# Point defects in crystals that contain aluminium: maximum shift of a host atom and outward shift of the neighbours

For 16 point defects in crystals that contain aluminium, I calculated the maximum shift of a host atom and outward shift of the neighbours with PET-OMAD-S in UPET 0.3.1. The results are in the table below.

| crystal | crystal structure | defect | max. shift of a host atom (Å) | mean outward shift of neighbours (Å) |
|---|---|---|---|---|
| Al2Ga2AsP3 | Pm | Al-on-Ga antisite (site 4 of 4), cell of 32 atoms | 0.01 | 0.0 |
| Al2GaN3 | Cmc2_1 | Ga-on-Al antisite (site 2 of 2), cell of 48 atoms | 0.05 | 0.0 |
| NbAlSiC | R3m | Al-on-Si antisite, cell of 28 atoms | 0.06 | 0.0 |
| AlGaAu | R-3m | Al vacancy, cell of 23 atoms | 0.09 | 0.0 |
| LaAl3Au | I4mm | Al-on-Au antisite, cell of 25 atoms | 0.10 | 0.0 |
| Al5Mo | P6_322 | Al vacancy (site 3 of 3), cell of 35 atoms | 0.11 | 0.0 |
| Al2Mo | P4/mmm | Al-on-Mo antisite, cell of 36 atoms | 0.13 | 0.0 |
| ZrHfAl4C5 | R3m | Al vacancy (site 1 of 4), cell of 32 atoms | 0.15 | 0.0 |
| Al3Rh | Cu3Au type | Al vacancy, cell of 31 atoms | 0.15 | 0.0 |
| AlNiCu | Imm2 | Al-on-Cu antisite, cell of 27 atoms | 0.16 | 0.0 |
| AlMoB | Cmcm | Mo vacancy, cell of 29 atoms | 0.17 | 0.0 |
| AlGa2In3N6 | Cm | Ga-on-In antisite (site 2 of 3), cell of 36 atoms | 0.17 | −0.2 |
| LiAl2Rh | Heusler | Al vacancy, cell of 31 atoms | 0.20 | −0.1 |
| Al5Rh | Amm2 | Rh-on-Al antisite (site 3 of 5), cell of 36 atoms | 0.23 | 0.0 |
| AlSb | – | Sb vacancy, sheet, cell of 35 atoms | 0.34 | −0.2 |
| LiAl | I4_1/amd | Al vacancy, −0.75% biaxial strain in the (001) plane, cell of 31 atoms | 0.42 | −0.2 |

The maximum shift of a host atom is largest for the Al vacancy in LiAl and smallest for the Al-on-Ga antisite in Al2Ga2AsP3, at 0.42 Å and 0.01 Å. There is a general tendency for the outward shift of the neighbours to be smaller where the maximum shift of a host atom is larger. This does not hold for the Rh-on-Al antisite in Al5Rh and the Ga-on-In antisite in AlGa2In3N6. The maximum shift of a host atom of the Rh-on-Al antisite in Al5Rh is larger, at 0.23 Å against 0.17 Å, but its outward shift of the neighbours is larger, at 0.0 Å against −0.2 Å.